Listed below are density, Poisson's ratio, bulk modulus and volume per atom for 17 crystals of space group P-4m2. None of the values is measured, since all come from PET-OMat-S calculations in UPET 0.3.1.

| crystal | density (g/cm³) | Poisson's ratio | bulk modulus (GPa) | volume per atom (Å³) |
|---|---|---|---|---|
| Al2PN | 2.73 | 0.259 | 120.0 | 15.0 |
| Si11Sn | 2.75 | 0.227 | 80.5 | 21.5 |
| KLiZrN2 | 3.07 | 0.314 | 55.9 | 17.9 |
| GaAlP2 | 3.16 | 0.243 | 78.0 | 20.9 |
| TiSnS4 | 3.66 | 0.241 | 40.4 | 22.3 |
| NaVCuN2 | 4.02 | 0.313 | 77.8 | 13.7 |
| MgMnTe2 | 4.18 | 0.361 | 36.9 | 33.2 |
| ScAlGa2N4 | 4.56 | 0.294 | 162.3 | 12.2 |
| SiSn3 | 4.95 | 0.241 | 41.2 | 32.2 |
| HfVRu2O8 | 6.16 | 0.385 | 167.6 | 12.6 |
| Fe4Co2SiGe | 8.07 | 0.313 | 215.8 | 11.4 |
| Nb5MnGe2 | 8.44 | 0.308 | 163.6 | 16.3 |
| GePb4C3 | 8.68 | 0.295 | 63.5 | 22.4 |
| MnCo2Ni4Ru | 9.18 | 0.287 | 167.9 | 11.5 |
| Co4Ni3W | 10.89 | 0.290 | 207.0 | 11.4 |
| MnCoPd3Pt3 | 14.28 | 0.330 | 172.8 | 14.8 |
| TaW7 | 18.28 | 0.312 | 273.3 | 16.7 |

The bulk modulus ranges from 36.9 GPa for MgMnTe2 to 273.3 GPa for TaW7. Where the bulk modulus is higher, the volume per atom is usually smaller.

The trend does not hold for TaW7 relative to ScAlGa2N4. The bulk modulus is higher for TaW7 (273.3 GPa) than for ScAlGa2N4 (162.3 GPa). The volume per atom of TaW7 (16.7 Å³) is nonetheless larger than that of ScAlGa2N4 (12.2 Å³). A further exception is Nb5MnGe2, which has a higher bulk modulus than NaVCuN2 (163.6 GPa against 77.8 GPa). Its volume per atom, however, is larger, at 16.3 Å³ against 13.7 Å³. The mean bulk modulus is 190.9 GPa over the 4 crystals that contain cobalt. Over all other crystals it is 104.7 GPa.